Transverse speed of sound, volume per atom and formation energy of crystals of space group Cmc2_1

We calculated the transverse speed of sound, volume per atom and formation energy of 8 crystals of space group Cmc2_1 with PET-OMAD-S, using UPET, and the results are collected in the table.

| crystal | transverse speed of sound (km/s) | volume per atom (Å³) | formation energy (eV/atom) |
|---|---|---|---|
| Mg2HgSe2S | 1.6 | 25.7 | -0.9017 |
| Pt4Si3Ge | 2.2 | 15.2 | -0.6784 |
| AlGa2As3 | 2.8 | 22.8 | -0.3452 |
| ZrHf2AlN | 2.9 | 16.6 | -1.0559 |
| MoAsP | 3.6 | 15.5 | -0.4784 |
| HfSi2C3 | 3.7 | 11.8 | -0.1799 |
| Al3P2N | 4.5 | 16.3 | -0.7801 |
| AlB2N3 | 7.6 | 7.2 | -1.2583 |

Of all the crystals listed, AlB2N3 has the highest transverse speed of sound (7.6 km/s) and Mg2HgSe2S the lowest (1.6 km/s). On the whole, crystals with a larger volume per atom have a lower transverse speed of sound, though there are exceptions. One exception is ZrHf2AlN compared with Pt4Si3Ge. Although the volume per atom of ZrHf2AlN is larger, at 16.6 Å³ against 15.2 Å³, its transverse speed of sound of 2.9 km/s is higher than the 2.2 km/s of Pt4Si3Ge. Averaged over the 3 crystals that contain nitrogen, the transverse speed of sound comes to 5.0 km/s. For the remaining crystals the mean is 2.8 km/s.